### Computed change in volume per atom, distance to the site's neighbours and maximum atomic spin moment for a set of point defects in crystals that contain manganese

For 7 point defects in crystals that contain manganese, the change in volume per atom, distance to the site's neighbours and maximum atomic spin moment were determined by calculation. The method was PBEsol and the code was VASP.

```
crystal     crystal structure                      defect  change in volume (%)  mean distance to neighbours (Å)  max. spin moment of an atom (μB)
Nb4MnC2S4                P2/m                      25% Br                   8.9                           2.7645                               3.7
MnCo                CsCl type  Pt-doped, cell of 32 atoms                   2.1                           2.5207                               2.8
MnGa2S4                   I-4  Sn-doped, cell of 35 atoms                   1.8                           2.5316                               4.2
MnNi3              Cu3Au type                    4.17% Al                   1.0                           2.5094                               3.1
Ca2MnFeSi2              P-4m2  Ni-doped, cell of 24 atoms                  -0.3                           2.3449                               2.1
MnAlIn                   Fmmm                      25% Ge                  -1.1                           2.7925                               1.8
SrMn2As2                P-3m1   P-doped, cell of 30 atoms                  -1.1                           2.2883                               2.4
```

In broad terms, the change in volume per atom tends to be larger where the maximum atomic spin moment is larger. One exception is Sn-doped MnGa2S4 relative to Nb4MnC2S4 with 25% Br. The maximum atomic spin moment is 4.2 μB for Sn-doped MnGa2S4 and 3.7 μB for Nb4MnC2S4 with 25% Br, but the change in volume per atom of Sn-doped MnGa2S4, 1.8 %, is smaller than the 8.9 % of Nb4MnC2S4 with 25% Br.